# Calculated band gap and surface energy of films with (11-20) faces that contain selenium

Using FLEUR MaX-R8.1 with PBEsol, we computed band gap and surface energy for 6 films with (11-20) faces that contain selenium. The values follow.

| crystal | crystal structure | film | band gap (eV) | surface energy (J/m²) |
|---|---|---|---|---|
| TiCrSe2(11-20) | P-3m1 | 7.1 Å | 0.00 | 0.744 |
| SnPbTeSe(11-20) | R3m | 8.7 Å | 0.73 | 0.321 |
| Pb2SeS(11-20) | R-3m | 10.6 Å | 0.00 | 0.520 |
| Pb2TeSe(11-20) | R-3m | 8.9 Å | 0.91 | 0.341 |
| Sn2SeS(11-20) | R-3m | 8.3 Å | 0.74 | 0.274 |
| Sn2TeSe(11-20) | R-3m | 6.5 Å | 0.00 | 0.509 |

Crystals whose surface energy is higher tend to have a smaller band gap. This does not hold for Pb2TeSe(11-20) and SnPbTeSe(11-20). Although Pb2TeSe(11-20) has the higher surface energy (0.341 J/m² against 0.321 J/m²), its band gap of 0.91 eV is larger than the 0.73 eV of SnPbTeSe(11-20). The highest surface energy belongs to TiCrSe2(11-20) (0.744 J/m²), the lowest to Sn2SeS(11-20) (0.274 J/m²). For the 3 entries that contain tin, the mean surface energy comes to 0.368 J/m², compared with 0.535 J/m² for the rest.